Below are density and refractive index of 15 crystals of space group Imm2 that contain oxygen. All values come from PBEsol calculations run in VASP 6.6.1.

| crystal | density (g/cm³) | long-wavelength refractive index |
|---|---|---|
| NaNO2 | 2.16 | 1.510 |
| Na3PN2O6 | 2.19 | 1.585 |
| NaLi2N3O6 | 2.17 | 1.609 |
| Na3P2NO6 | 2.26 | 1.694 |
| CsRbO2 | 4.40 | 1.743 |
| NaPO2 | 2.32 | 1.767 |
| SiSnC2O8 | 3.59 | 1.776 |
| ScAl2GaO6 | 4.70 | 2.069 |
| ZrHfSi2O8 | 6.15 | 2.121 |
| BaSrHf2O6 | 8.12 | 2.142 |
| BaSc2TiO6 | 4.90 | 2.260 |
| ZrHf2TiO8 | 7.23 | 2.355 |
| ZrTiSnPbO6 | 6.97 | 2.626 |
| ZrTiPb2O6 | 8.10 | 2.627 |
| SrTi2PbO6 | 6.69 | 2.631 |

Where the refractive index is higher, the density is higher in most cases. Not every pair follows this. For SrTi2PbO6 the refractive index is 2.631, for BaSrHf2O6 it is 2.142, yet the density of SrTi2PbO6, at 6.69 g/cm³, is lower than the 8.12 g/cm³ of BaSrHf2O6. Mean refractive index: 2.628 for the 3 crystals that contain lead, 1.886 for the rest.